## Table of band gaps for crystals that contain germanium

The table below lists the band gaps of 10 crystals that contain germanium, as I calculated them with GLLB-SC in GPAW. For the structures I relied on a prior relaxation with HSE06. The column with the mean atomic mass is taken from the formula, not from the calculations.

```json
[
  {"crystal": "Si6GeC5 (P31m)", "mean atomic mass (u)": 25.1, "band gap (eV)": 2.6},
  {"crystal": "CdGeP2 (I-42d)", "mean atomic mass (u)": 61.7, "band gap (eV)": 1.6},
  {"crystal": "ZnGeP2 (I-42d)", "mean atomic mass (u)": 50.0, "band gap (eV)": 2.1},
  {"crystal": "BaGeF6 (R-3m)", "mean atomic mass (u)": 40.5, "band gap (eV)": 10.2},
  {"crystal": "GeO2 (P4_12_12)", "mean atomic mass (u)": 34.9, "band gap (eV)": 6.6},
  {"crystal": "GeTe (R3m)", "mean atomic mass (u)": 100.1, "band gap (eV)": 0.9},
  {"crystal": "Cd4SiGeO8 (P2/m)", "mean atomic mass (u)": 48.5, "band gap (eV)": 2.4},
  {"crystal": "GeS2 (I-42d)", "mean atomic mass (u)": 45.6, "band gap (eV)": 4.4},
  {"crystal": "ZnGeP2 (P-4m2)", "mean atomic mass (u)": 50.0, "band gap (eV)": 0.6},
  {"crystal": "SiGeO4 (P2_1)", "mean atomic mass (u)": 27.5, "band gap (eV)": 7.6}
]
```

Crystals with a higher mean atomic mass mostly have a smaller band gap. I note BaGeF6 and Si6GeC5 as one departure from the rule. The mean atomic mass of BaGeF6 (40.5 u) is higher than that of Si6GeC5 (25.1 u), and still its band gap, 10.2 eV, is larger than 2.6 eV.

No crystal here has a band gap above that of BaGeF6 (10.2 eV) or below that of ZnGeP2 (P-4m2) (0.6 eV). Separating out the 3 crystals that contain phosphorus gives a mean band gap of 1.4 eV for them and 5.0 eV for the rest.